Crystals that contain hydrogen: minimum optical phonon frequency, maximum zone-centre phonon frequency without LO shift, mean nearest-neighbour distance and band gap

The minimum optical phonon frequency, maximum zone-centre phonon frequency without LO shift, mean nearest-neighbour distance and band gap shown here for 10 crystals that contain hydrogen are calculated values. VASP 6.6.1 was used, with PBE as the method.

| crystal | structure | min. optical phonon at Γ (cm⁻¹) | max. phonon at Γ, no LO shift (cm⁻¹) | mean nearest-neighbour distance (Å) | band gap (eV) |
|---|---|---|---|---|---|
| RbKH2 | P4/mmm | 69.38 | 623 | 2.9426 | 2.853 |
| LaH2 | fluorite | 800.00 | 937 | 2.4488 | 0.000 |
| HfMoH2O6 | R-3 | −1486.24 | 1269 | 1.5708 | 1.524 |
| ZrH2 | I4/mmm | 1017.44 | 1290 | 2.0846 | 0.000 |
| ScTaH2 | Pmmm | 139.82 | 1447 | 1.9406 | 0.000 |
| MnNiH4 | Cmmm | 106.57 | 1514 | 1.6767 | 0.000 |
| Ag2HBr | P4/nmm | −409.75 | 1598 | 2.0466 | 1.201 |
| LiCuHBr | R3m | 106.06 | 1668 | 1.9523 | 2.286 |
| TiCrH | Amm2 | 173.18 | 1728 | 1.8467 | 0.000 |
| BaReH9 | P6_3/mmc | 54.66 | 2077 | 1.7970 | 3.851 |

For MnNiH4 and LiCuHBr, almost equal values of minimum optical phonon frequency are found, 106.57 cm⁻¹ and 106.06 cm⁻¹, while the band gap differs clearly: 0.000 eV against 2.286 eV. A tendency can be seen for the band gap to be smaller in crystals whose minimum optical phonon frequency is higher. RbKH2 and HfMoH2O6 go against this. Although the minimum optical phonon frequency of RbKH2 (69.38 cm⁻¹) is higher than that of HfMoH2O6 (−1486.24 cm⁻¹), a larger band gap is obtained for RbKH2: 2.853 eV against 1.524 eV. A further exception is seen for LiCuHBr and Ag2HBr, where LiCuHBr has the higher minimum optical phonon frequency (106.06 cm⁻¹ vs. −409.75 cm⁻¹) while its band gap, 2.286 eV, is larger than that of Ag2HBr, 1.201 eV. Where a phonon frequency in the table is shown with a minus sign, an imaginary frequency is meant, and the structure is not stable in this form.